Each of the 16 films with (010) faces in the table was calculated with PBEsol using VASP, and the columns give their electron affinity, ionisation energy and mean nearest-neighbour distance.

| crystal | crystal structure | film | electron affinity (eV) | ionisation energy (eV) | mean nearest-neighbour distance (Å) |
|---|---|---|---|---|---|
| TaNbO5(010) | P2_1/m | 7.7 Å | 4.12 | 6.512 | 1.8680 |
| TeO2(010) | P2_12_12_1 | 4.9 Å | 2.65 | 5.650 | 1.8683 |
| Mg2SnO4(010) | Pbam | 9.8 Å | 3.67 | 6.703 | 1.9735 |
| HfSnO4(010) | P2_1/m | 5.2 Å | 4.19 | 6.032 | 2.0176 |
| KAgO2(010) | P2_1/c | 3.7 Å | 2.60 | 3.893 | 2.1193 |
| In4N3Cl3(010) | Cm | 7.6 Å | 5.29 | 5.523 | 2.2056 |
| PdSeS(010) | Pca2_1 | 11.4 Å | 5.12 | 5.219 | 2.2774 |
| Al2GaP3(010) | Imm2 | 17.4 Å | 4.49 | 5.535 | 2.3510 |
| AlGa2AsP2(010) | Cm | 5.9 Å | 5.09 | 5.369 | 2.3565 |
| Ga3As2P(010) | Imm2 | 11.8 Å | 4.11 | 5.000 | 2.3805 |
| Ga4InAs2P3(010) | Cm | 5.9 Å | 4.90 | 5.176 | 2.3836 |
| Ga3InAs2P2(010) | Cm | 10.0 Å | 4.28 | 5.088 | 2.3871 |
| AlGaIn3P5(010) | Imm2 | 8.1 Å | 4.17 | 5.266 | 2.4198 |
| GaIn3As2P2(010) | Cm | 8.3 Å | 3.94 | 5.107 | 2.4642 |
| Ga3SbAs2(010) | Imm2 | 18.5 Å | 4.06 | 4.542 | 2.4821 |
| AlIn4Sb3As2(010) | Cm | 6.7 Å | 4.61 | 4.808 | 2.6303 |

- On the whole, the ionisation energy is lower where the mean nearest-neighbour distance is larger.
- AlGaIn3P5(010) and KAgO2(010) go against this trend. AlGaIn3P5(010) has the larger mean nearest-neighbour distance of the two (2.4198 Å against 2.1193 Å), yet its ionisation energy, 5.266 eV, is higher than that of KAgO2(010), 3.893 eV.
- Taking the 5 crystals that contain oxygen as one group and the rest as another, the mean ionisation energy comes to 5.758 eV and 5.148 eV.
- Of the crystals listed, Mg2SnO4(010) has the highest ionisation energy, 6.703 eV, and KAgO2(010) the lowest, 3.893 eV.